**Point defects in crystals that contain tin: calculated change in volume per atom, distance to the site's neighbours and substitution energy**

The change in volume per atom, distance to the site's neighbours and substitution energy given below for 14 point defects in crystals that contain tin come from calculations with PBEsol in the unnamed code.

| crystal | crystal structure | defect | change in volume (%) | mean distance to neighbours (Å) | substitution energy (eV) |
|---|---|---|---|---|---|
| Ge2SnO6 | C2/c | Ga-doped, cell of 36 atoms | -0.929 | 2.00 | 1.7 |
| Cu2ZnSnS4 | I-42m | P-doped, cell of 32 atoms | -1.948 | 2.25 | 1.6 |
| GeSn2C | Pmn2_1 | N-doped, cell of 32 atoms | 0.166 | 2.26 | -0.8 |
| Cu2ZnSnSe4 | I-42m | Ge-doped, cell of 32 atoms | -0.086 | 2.46 | 1.8 |
| ZnIn2SnAs4 | I-42m | Au-doped, cell of 32 atoms | 0.589 | 2.50 | 1.0 |
| Ge3Sn | Fmm2 | As-doped, cell of 32 atoms | -0.763 | 2.54 | 0.3 |
| Sn | diamond | Si-doped, cell of 32 atoms | -1.625 | 2.64 | 0.4 |
| Ni9Sn2Sb | P4/mmm | Pt-doped, cell of 48 atoms | 1.000 | 2.66 | -0.1 |
| La5Sn3O | I4/mcm | Cl-doped, cell of 36 atoms | 1.032 | 2.71 | 3.2 |
| Si3Sn2 | R-3m | Sb-doped, cell of 30 atoms | 0.112 | 2.72 | 0.4 |
| AuSn | NiAs type | Cr-doped, cell of 32 atoms | -0.981 | 2.78 | 1.3 |
| SnSe | rock salt | Cu-doped, cell of 32 atoms | -0.373 | 2.79 | 1.2 |
| Pd9Sn2Bi | P4/mmm | Pb-doped, cell of 24 atoms | 0.806 | 2.84 | 1.0 |
| Au5Sn | R32 | Mo-doped, cell of 24 atoms | -1.756 | 2.85 | 1.8 |

Within this table, the change in volume per atom and the distance to the site's neighbours show no clear relation to each other. The largest distance to the site's neighbours in the table belongs to Mo-doped Au5Sn, at 2.85 Å, while Ga-doped Ge2SnO6 has the smallest, at 2.00 Å. Taken as a group, the 3 crystals that contain germanium average 2.27 Å in distance to the site's neighbours, against 2.65 Å for all other entries. The defect energies refer to neutral defects, with atoms exchanged with the pure elements.